Computed shear modulus, elastic constant C11 and elastic constant C33 of crystals of space group R3m that contain sulfur

The table lists the shear modulus, elastic constant C11 and elastic constant C33 of 14 crystals of space group R3m that contain sulfur, calculated with PET-MAD-S 1.6+D3(BJ) in UPET.

| crystal | shear modulus (GPa) | C11 (GPa) | C33 (GPa) |
|---|---|---|---|
| Al2CS | 68.14 | 231.32 | 204.49 |
| Zn3Be2SeS4 | 41.14 | 133.90 | 171.71 |
| MoS2 | 40.71 | 241.64 | 50.43 |
| MoSeS | 37.16 | 189.58 | 39.26 |
| BeCdSeS | 29.15 | 99.91 | 153.30 |
| Mo2TeSe2S | 27.45 | 159.38 | 41.47 |
| Zn4HgSe2S3 | 26.49 | 101.92 | 130.13 |
| Bi3SbS6 | 21.50 | 87.26 | 44.66 |
| Bi2TeSeS | 21.33 | 80.66 | 42.91 |
| Zn2Cd3Se2S3 | 19.38 | 88.77 | 109.00 |
| LiGaTeS | 16.23 | 70.80 | 63.53 |
| Cd7Se2S5 | 14.43 | 84.29 | 88.58 |
| Zn2Cd3Te3S2 | 12.59 | 72.16 | 91.97 |
| CdHg4S5 | 11.22 | 78.43 | 82.24 |

A higher shear modulus is, in most cases, accompanied by a higher elastic constant C11. Compared with MoSeS, Zn3Be2SeS4 has a higher shear modulus (41.14 GPa against 37.16 GPa) but a lower elastic constant C11 (133.90 GPa against 189.58 GPa), contrary to the trend.

Some of these crystals exist only on paper, and calculations of this kind cannot show whether all of them can be made.